Below are the band gap, ionisation energy and electron affinity of 12 films that contain tellurium. Each value comes from an LAK calculation carried out in VASP. Before these calculations, the structures were relaxed with PBEsol, which is not the method used for the values themselves.

| crystal | crystal structure | film | band gap (eV) | ionisation energy (eV) | electron affinity (eV) |
|---|---|---|---|---|---|
| Mg2TeS(11-20) | – | 9 Å, S at the surface | 3.549 | 6.397 | 2.85 |
| CaMgTe2(11-20) | P3m1 | 9.5 Å | 3.046 | 5.687 | 2.64 |
| Cd5Te2SeS2(11-20) | R3m | 4.3 Å | 2.408 | 5.864 | 3.46 |
| BeTe(110) | zinc blende | 7.9 Å | 2.350 | 5.471 | 3.12 |
| MgZnCd3Te5(11-20) | R3m | 9.0 Å | 2.231 | 5.580 | 3.35 |
| Zn5TeSeS3(100) | Imm2 | 7.9 Å | 2.102 | 5.311 | 3.21 |
| CaTe(110) | rock salt | 8.9 Å | 2.074 | 4.640 | 2.57 |
| HgCdTe2(11-20) | R3m | 4.6 Å | 1.819 | 5.234 | 3.41 |
| Cd2Hg3Te4Se(100) | Imm2 | 4.6 Å | 1.704 | 5.274 | 3.57 |
| RbHfAgTe3(001) | P2_1/m | 10.0 Å | 1.095 | 5.120 | 4.02 |
| GaTlTe2(101) | I4/mcm | 5.3 Å | 1.086 | 4.964 | 3.88 |
| BiSbTe2Se(010) | Cm | 8.5 Å | 0.625 | 4.758 | 4.13 |

The ionisation energy ranges from 4.640 eV for CaTe(110) up to 6.397 eV for Mg2TeS(11-20). On the whole, the band gap is larger where the ionisation energy is higher, although the rule is not strict. RbHfAgTe3(001) and CaTe(110) provide a counterexample. The ionisation energy of RbHfAgTe3(001) is higher (5.120 eV against 4.640 eV), but the band gap of RbHfAgTe3(001) is smaller (1.095 eV against 2.074 eV). A mean ionisation energy of 5.888 eV belongs to the 3 crystals that contain magnesium, and one of 5.182 eV to all the others.